# Calculated mean nearest-neighbour distance and surface energy for films that contain sodium

For 11 films that contain sodium I have put together the mean nearest-neighbour distance and surface energy below. None of these numbers are measured. They come from PET-OMat-S calculations run in UPET.

```
crystal          crystal structure    film  mean nearest-neighbour distance (Å)  surface energy (J/m²)
RbNaICl(110)                  P4mm   6.5 Å                               2.9196                  0.087
Na4SnS4(001)               P-42_1c   3.5 Å                               2.5910                  0.296
NaCl(110)                rock salt  18.1 Å                               2.7947                  0.316
Na2CdSnSe4(010)               C2/m   6.0 Å                               2.6811                  0.325
Na2CdPb(110)                 F-43m   8.0 Å                               3.1620                  0.291
NaNbO3(11-20)                  R3c   8.2 Å                               1.9704                  0.818
NaPN2(110)                   I-42d   7.0 Å                               1.8001                  1.364
NaYS2(11-20)                  R-3m   6.0 Å                               2.6885                  0.891
NaFeF3(110)                   Cmcm   6.0 Å                               2.0532                  0.472
NaScO2(11-20)                 R-3m   7.9 Å                               2.1332                  1.444
KNaCl2(11-20)                 R-3m   4.3 Å                               2.7465                  0.201
```

- The mean nearest-neighbour distance ranges from 1.8001 Å for NaPN2(110) up to 3.1620 Å for Na2CdPb(110).
- On the whole, the surface energy goes down as the mean nearest-neighbour distance goes up: where the mean nearest-neighbour distance is larger, the surface energy is mostly lower.
- Compare NaYS2(11-20) with Na4SnS4(001): the mean nearest-neighbour distance is 2.6885 Å for NaYS2(11-20) and 2.5910 Å for Na4SnS4(001), so NaYS2(11-20) has the larger mean nearest-neighbour distance. Even so, its surface energy of 0.891 J/m² is higher than the 0.296 J/m² of Na4SnS4(001).